### Calculated effective electron mass and entropy at 298 K of crystals that contain rubidium

The table lists the effective electron mass and entropy at 298 K of 21 crystals that contain rubidium, calculated with PBEsol in VASP.

```
crystal	electron mass (mₑ)	entropy at 298 K (J/(K·mol of atoms))
RbYO2 (R-3m)	0.6	26.6
RbSrCO3F (P-6m2)	0.6	27.5
RbZnF3 (cubic perovskite)	0.4	29.9
Rb2IBrO6 (R3m)	0.6	31.7
RbO (Immm)	0.7	35.5
RbLuS2 (R-3m)	0.5	35.8
Rb2PtC2 (P-3m1)	0.3	37.4
RbKF2 (P4/mmm)	0.5	37.5
RbScSe2 (R-3m)	0.6	38.8
Rb2O (antifluorite)	0.3	42.7
RbLaSe2 (R-3m)	0.6	44.3
CsRbF2 (P4/mmm)	0.4	44.3
Cs3RbF4 (Pm-3m)	0.4	45.6
RbYTe2 (R-3m)	0.5	46.5
Rb4Br3Cl (Pm-3m)	0.4	52.8
RbBr (rock salt)	0.4	54.1
Rb6Te2Se (Immm)	0.3	54.5
Rb4IBr3 (Pm-3m)	0.4	56.1
RbI (CsCl type)	0.3	58.8
RbI (rock salt)	0.3	59.1
CsRb3I4 (Pm-3m)	0.3	60.6
```

Across the table, the entropy at 298 K spans from 26.6 J/(K·mol of atoms) for RbYO2 up to 60.6 J/(K·mol of atoms) for CsRb3I4. On the whole, the entropy at 298 K and the effective electron mass move in opposite directions, with a higher entropy at 298 K mostly matching a smaller effective electron mass. RbLaSe2 and RbZnF3 run against this tendency. RbLaSe2 has the higher entropy at 298 K of the two (44.3 J/(K·mol of atoms) against 29.9 J/(K·mol of atoms)), yet its effective electron mass is larger (0.6 mₑ against 0.4 mₑ).